**Computed gap between filled and empty levels and maximum shift of a host atom of selected point defects in crystals that contain selenium**

The gap between filled and empty levels and maximum shift of a host atom shown for the following 10 point defects in crystals that contain selenium were obtained by calculation, with rev-vdW-DF2 as the method and CP2K as the code.

| crystal | crystal structure | defect | gap between filled and empty levels (eV) | max. shift of a host atom (Å) |
|---|---|---|---|---|
| WMo3Se5S3 | P3m1 | S vacancy (site 3 of 3), cell of 35 atoms | 0.08 | 0.11 |
| WMoTe2Se2 | P-6m2 | Se vacancy, cell of 23 atoms | 0.24 | 0.07 |
| Se | P3_121 | Se vacancy, +3% biaxial strain in the (0001) plane, cell of 26 atoms | 0.16 | 0.24 |
| Mo4Te6SeS | Pm | Te vacancy (site 4 of 6), cell of 23 atoms | 0.19 | 0.15 |
| WMoSe3S | P3m1 | Se-on-W antisite, cell of 24 atoms | 0.02 | 0.17 |
| W3MoTe4Se4 | Pm | Mo-on-W antisite (next to 2 Se, 4 Te and 2 W), cell of 24 atoms | 0.00 | 0.01 |
| Hf5SeS9 | P3m1 | Se-on-S antisite (site 9 of 9), cell of 45 atoms | 0.51 | 0.05 |
| W3Se2S4 | P3m1 | Se interstitial, cell of 37 atoms | 0.33 | 1.81 |
| GeSb2Se4 | R3m | Se-on-Sb antisite (site 1 of 2), cell of 28 atoms | 0.00 | 0.25 |
| In2SeS | R3m | In interstitial, cell of 29 atoms | 0.00 | 0.53 |

In this table, the gap between filled and empty levels and the maximum shift of a host atom show no clear relation to each other. Among these crystals, the Se interstitial in W3Se2S4 has the largest maximum shift of a host atom (1.81 Å) and the Mo-on-W antisite in W3MoTe4Se4 the smallest (0.01 Å).